## Crystals of space group Pmn2_1 that contain boron: density and lattice parameter c

Below are density and lattice parameter c for 9 crystals of space group Pmn2_1 that contain boron. These are calculated values, obtained with SevenNet-l3i5 in SevenNet.

```json
[
  {"crystal": "CoPtB2", "density (g/cm³)": 11.9, "c (Å)": 3.794},
  {"crystal": "ZnNiB", "density (g/cm³)": 6.8, "c (Å)": 3.913},
  {"crystal": "CoNiB2", "density (g/cm³)": 7.3, "c (Å)": 3.929},
  {"crystal": "FeCoB2", "density (g/cm³)": 7.2, "c (Å)": 3.962},
  {"crystal": "MnCoB2", "density (g/cm³)": 7.0, "c (Å)": 3.981},
  {"crystal": "CrCoB2", "density (g/cm³)": 6.7, "c (Å)": 4.086},
  {"crystal": "TiFeB2", "density (g/cm³)": 5.6, "c (Å)": 4.363},
  {"crystal": "Mn2GaB", "density (g/cm³)": 7.2, "c (Å)": 4.806},
  {"crystal": "NiPdB", "density (g/cm³)": 8.5, "c (Å)": 4.977}
]
```

- For NiPdB the lattice parameter c is 4.977 Å, the largest value here. For CoPtB2 it is 3.794 Å, the smallest value.
- No clear link between the lattice parameter c and the density is seen here.
- Splitting the table, the 5 crystals that contain cobalt average 3.950 Å in lattice parameter c. The others average 4.515 Å.